# Computed electron affinity, ionisation energy and minimum direct gap of single layers

For 9 single layers, the electron affinity, ionisation energy and minimum direct gap given here come from RPBE+D3 calculations run in GPAW 26.7.0. The geometries were relaxed with PBE+D3(BJ) prior to these calculations.

```
crystal,electron affinity (eV),ionisation energy (eV),minimum direct gap (eV)
BiSb3Te4Se2,3.9,4.724,1.1
BiSbS3,4.0,5.547,1.6
Sb2Se3,4.0,4.869,0.9
Sb2Te3,4.0,4.806,0.9
SnS2,5.0,6.702,1.9
MgZnCl4,3.1,7.836,4.8
BiSbTe3,3.9,4.798,1.1
SbBr3,3.8,6.319,2.7
Sb2S3,4.5,5.877,1.4
```

- Averaged over the 3 crystals that contain tellurium, the minimum direct gap is 1.0 eV, compared with 2.2 eV for the rest.
- The minimum direct gap tends to follow the ionisation energy: a higher ionisation energy usually comes with a larger minimum direct gap.
- The tendency does not hold for Sb2Se3 and BiSb3Te4Se2. With a higher ionisation energy (4.869 eV against 4.724 eV), Sb2Se3 still has a smaller minimum direct gap (0.9 eV against 1.1 eV).